# Crystals of space group Imm2 that contain antimony compared by mean nearest-neighbour distance, density, shear modulus and bulk modulus

For 16 crystals of space group Imm2 that contain antimony, the mean nearest-neighbour distance, density, shear modulus and bulk modulus given here were computed with SevenNet-0, using SevenNet.

| crystal | mean nearest-neighbour distance (Å) | density (g/cm³) | shear modulus (GPa) | bulk modulus (GPa) |
|---|---|---|---|---|
| Al4BSbAs4 | 2.34 | 4.027 | 30.45 | 69.0 |
| Al4BSb2As3 | 2.37 | 4.176 | 28.58 | 71.1 |
| Al2B3Sb5 | 2.37 | 5.212 | 27.75 | 78.0 |
| Al3SbAsP | 2.47 | 3.511 | 26.80 | 66.8 |
| Al5Sb2As3 | 2.51 | 3.871 | 24.50 | 58.7 |
| Ga3SbAsP | 2.47 | 4.960 | 21.98 | 55.1 |
| Al2Ga3Sb4As | 2.64 | 4.768 | 18.47 | 47.2 |
| AlIn2SbAs2 | 2.63 | 4.933 | 17.42 | 46.1 |
| AlGa3InSb5 | 2.72 | 5.081 | 14.90 | 41.3 |
| In3SbAsP | 2.67 | 5.176 | 14.84 | 42.5 |
| In5Sb2As3 | 2.72 | 5.366 | 13.52 | 39.2 |
| GaIn4Sb4As | 2.75 | 5.370 | 13.13 | 37.7 |
| AlGaTlSb3 | 2.74 | 5.569 | 13.11 | 43.4 |
| In3Sb2P | 2.69 | 5.193 | 12.45 | 39.5 |
| Ba3SrBiSb | 3.53 | 5.255 | 9.28 | 21.9 |
| Ba2Sr2BiSb | 3.47 | 5.093 | 7.98 | 21.6 |

No crystal here exceeds Al2B3Sb5 in bulk modulus, and none falls below Ba2Sr2BiSb, whose value of 21.6 GPa compares with 78.0 GPa for Al2B3Sb5. On the whole, the mean nearest-neighbour distance runs against the bulk modulus. Where the bulk modulus is higher, the mean nearest-neighbour distance is usually smaller. Among the crystals that break the pattern are AlGaTlSb3 and In3Sb2P, where a higher bulk modulus for AlGaTlSb3 (43.4 GPa against 39.5 GPa) goes with a larger mean nearest-neighbour distance (2.74 Å against 2.69 Å). For Al3SbAsP 66.8 GPa, Ga3SbAsP 55.1 GPa, In3SbAsP 42.5 GPa, the bulk modulus drops at every step as the changing element moves further down its group. Averaged over the 3 crystals that contain boron, the bulk modulus is 72.7 GPa, against 43.2 GPa for the rest.